Computed lattice parameter c, elastic constant C13, Young's modulus and Debye temperature of crystals with the hcp structure

The following table summarizes calculated lattice parameter c, elastic constant C13, Young's modulus and Debye temperature for 12 crystals with the hcp structure. The calculations employed PET-OMAD-S as implemented in UPET.

```
crystal,c (Å),C13 (GPa),Young's modulus (GPa),elastic Debye temperature (K)
Ru,4.2442,194.7,480.9,544.1
Rh,4.3375,216.7,348.7,453.7
Re,4.4420,237.7,347.5,339.5
Be,3.5511,32.0,292.1,1369.6
Ti,4.5847,69.0,124.8,412.5
Pd,4.5589,141.1,97.0,232.5
Lu,5.4471,22.3,68.4,175.3
Al,4.7134,53.2,54.1,354.9
Y,5.5825,23.1,53.8,224.0
Mg,5.1524,18.9,49.8,388.0
Sr,6.8535,4.1,15.8,132.2
Na,6.0630,4.1,7.4,163.3
```

The highest Debye temperature in the table, 1369.6 K, belongs to Be, and the lowest, 132.2 K, to Sr. The data indicate an inverse tendency: where the lattice parameter c is larger, the Debye temperature is mostly lower. A counterexample is given by Mg and Pd. With a lattice parameter c of 5.1524 Å, Mg exceeds Pd (4.5589 Å) in this respect, but its Debye temperature, 388.0 K, is higher than the 232.5 K found for Pd.